This table contains 9 crystals that contain platinum. Their Debye temperature and longitudinal speed of sound were computed in LAMMPS 22 Jul 2025 with EAM.

| crystal | structure | elastic Debye temperature (K) | longitudinal speed of sound (km/s) |
|---|---|---|---|
| Ag2Au2Pt | P2/c | 196.6 | 3.477 |
| CuAg6Pt7 | Amm2 | 234.7 | 3.667 |
| PtW2 | fluorite | 176.7 | 3.924 |
| Ta2Pt | I4/mcm | 238.4 | 3.982 |
| AgPt | P4/mmm | 243.5 | 4.003 |
| CoNiPt4 | P4/nmm | 271.7 | 4.270 |
| AlCuPt2 | I-4m2 | 286.7 | 4.499 |
| Al2NiPt5 | I4/mmm | 281.8 | 4.526 |
| CoPdPt | Imm2 | 308.9 | 4.859 |

The Debye temperature ranges from 176.7 K for PtW2 to 308.9 K for CoPdPt. A tendency is seen for the Debye temperature to rise with the longitudinal speed of sound: a higher longitudinal speed of sound mostly goes with a higher Debye temperature. An exception is found in PtW2 and Ag2Au2Pt: the longitudinal speed of sound of PtW2 is higher (3.924 km/s against 3.477 km/s), yet its Debye temperature is lower (176.7 K against 196.6 K).